Calculated with PBEsol in the unnamed plane-wave code, the maximum zone-centre phonon frequency without LO shift and c-axis Drude plasma energy of 9 crystals that contain nitrogen are collected in the table below.

| crystal | structure | max. phonon at Γ, no LO shift (cm⁻¹) | c-axis Drude plasma energy (eV) |
|---|---|---|---|
| ZrHfTiN3 | P3m1 | 558.8 | 7.068 |
| ZrWN | P3m1 | 560.7 | 5.334 |
| VWN | P4/nmm | 569.6 | 2.501 |
| TaRuN | P4/nmm | 582.5 | 2.397 |
| TiWN | P3m1 | 612.1 | 5.711 |
| Ti2GaN | R3m | 615.8 | 2.710 |
| Hf2TiCN2 | P-3m1 | 642.9 | 5.678 |
| NbW2CN2 | P3m1 | 702.5 | 3.768 |
| Ta2RuN3 | P-62m | 740.7 | 5.148 |

The highest maximum zone-centre phonon frequency without LO shift in the table belongs to Ta2RuN3 (740.7 cm⁻¹), the lowest to ZrHfTiN3 (558.8 cm⁻¹). For this set of crystals, maximum zone-centre phonon frequency without LO shift and c-axis Drude plasma energy vary without any clear connection. For TiWN, maximum zone-centre phonon frequency without LO shift is 612.1 cm⁻¹ and c-axis Drude plasma energy is 5.711 eV. For Ti2GaN, maximum zone-centre phonon frequency without LO shift is nearly the same at 615.8 cm⁻¹, while c-axis Drude plasma energy is clearly different at 2.710 eV.